# Computed Poisson's ratio, bulk modulus, maximum zone-centre phonon frequency without LO shift and shear modulus in crystals that contain bismuth

I ran vdW-DF-C09 calculations in SIESTA 5.4.2 for 6 crystals that contain bismuth, and the table gives the resulting Poisson's ratio, bulk modulus, maximum zone-centre phonon frequency without LO shift and shear modulus.

<table>
<tr><th>crystal</th><th>structure</th><th>Poisson's ratio</th><th>bulk modulus (GPa)</th><th>max. phonon at Γ, no LO shift (cm⁻¹)</th><th>shear modulus (GPa)</th></tr>
<tr><td>BiSb</td><td>R3m</td><td>0.2826</td><td>39.50</td><td>121.16</td><td>20.09</td></tr>
<tr><td>ZnNiBi2</td><td>P-3m1</td><td>0.3142</td><td>79.65</td><td>221.27</td><td>33.79</td></tr>
<tr><td>NiAuBi2</td><td>P-3m1</td><td>0.3684</td><td>93.57</td><td>166.45</td><td>27.01</td></tr>
<tr><td>NiRuBi2</td><td>P-3m1</td><td>0.3334</td><td>114.09</td><td>192.23</td><td>42.77</td></tr>
<tr><td>TaPb2BiO6</td><td>Pmna</td><td>0.3366</td><td>122.13</td><td>743.94</td><td>44.78</td></tr>
<tr><td>ScAlBi2O6</td><td>R3</td><td>0.3343</td><td>150.92</td><td>589.55</td><td>56.21</td></tr>
</table>

There was a general tendency for a higher maximum zone-centre phonon frequency without LO shift to go with a higher shear modulus. One exception was ZnNiBi2: its maximum zone-centre phonon frequency without LO shift was higher than that of NiRuBi2 (221.27 cm⁻¹ against 192.23 cm⁻¹), yet its shear modulus was lower (33.79 GPa against 42.77 GPa). Taking only the 3 crystals that contain nickel, I got a mean maximum zone-centre phonon frequency without LO shift of 193.32 cm⁻¹. The others gave a mean of 484.88 cm⁻¹.